## Results for crystals of space group P2/m that contain carbon: density of states near the Fermi level, lattice parameter a, lattice parameter b and density

The following values of density of states near the Fermi level, lattice parameter a, lattice parameter b and density were obtained from PBE calculations in VASP for 8 crystals of space group P2/m that contain carbon.

```
crystal,DOS within 0.2 eV of the Fermi level (states/eV per atom),a (Å),b (Å),density (g/cm³)
InAgB4C4,0.13,4.717,2.795,4.57
AgAuB4C4,0.25,4.654,2.740,5.57
CaIn2C2,0.29,4.091,3.545,5.28
TaNbW2C4,0.41,5.416,3.135,13.19
MgPbB4C4,0.11,4.682,2.810,4.81
CaGa2C2,0.34,4.226,3.279,4.51
Nb2Mo2CN3,0.28,5.127,2.960,8.58
CaAl2C2,0.27,4.232,3.193,2.65
```

Of all crystals listed, CaIn2C2 has the largest lattice parameter b (3.545 Å), while AgAuB4C4 has the smallest (2.740 Å). The density of states near the Fermi level broadly follows the lattice parameter b: where the lattice parameter b is larger, the density of states near the Fermi level is mostly higher too.

The tendency does not hold for every pair. For CaIn2C2, the lattice parameter b is larger than for TaNbW2C4 (3.545 Å and 3.135 Å), but the density of states near the Fermi level is lower (0.29 states/eV per atom and 0.41 states/eV per atom). The tendency is also not followed by MgPbB4C4 relative to AgAuB4C4. At 2.810 Å, the lattice parameter b of MgPbB4C4 is larger than that of AgAuB4C4 (2.740 Å), whereas the density of states near the Fermi level of MgPbB4C4, at 0.11 states/eV per atom, is lower than that of AgAuB4C4, at 0.25 states/eV per atom.